### Table of change in volume per atom and distance to the site's neighbours for point defects in crystals that contain oxygen

For 12 point defects in crystals that contain oxygen, the change in volume per atom and distance to the site's neighbours were calculated with SevenNet-0, using SevenNet, and are listed below.

```
crystal,crystal structure,defect,change in volume (%),mean distance to neighbours (Å)
YTaO4,C2/c,"Sr-doped, cell of 24 atoms",3.844,2.53
Sc2O3,R-3c,"As-doped, cell of 40 atoms",3.371,2.52
Mg5ZnO6,C2/m,"F-doped, cell of 24 atoms",2.509,2.24
Rb2K2Br2O,Imm2,10% Ba,1.873,2.30
WO3,ReO3 type,"F-doped, cell of 32 atoms",0.516,2.03
TaNbO5,Pmm2,2.5% N,0.337,2.04
HfO2,P4_2/nmc,"Ta-doped, −2% biaxial strain in the (001) plane, cell of 24 atoms",0.174,1.96
NbAlO4,Cmmm,"Ti-doped, +2% biaxial strain in the (001) plane, cell of 24 atoms",-0.517,1.99
Ba3MgNb2O9,P-3m1,16.7% Ti,-0.680,2.04
PtRhO4,Cmmm,"Fe-doped, cell of 24 atoms",-0.986,2.01
TiNi2O4,spinel,12.5% Al,-1.069,1.82
ZrO2,P2_1/c,25% Nb,-1.752,2.15
```

The change in volume per atom ranges from −1.752 % for ZrO2 with 25% Nb to 3.844 % for Sr-doped YTaO4. Ordering the crystals by change in volume per atom shows that the distance to the site's neighbours is generally larger where the change in volume per atom is larger. Ta-doped HfO2 and ZrO2 with 25% Nb depart from this tendency. The change in volume per atom of Ta-doped HfO2 is larger (0.174 % against −1.752 %), but its distance to the site's neighbours is smaller (1.96 Å against 2.15 Å).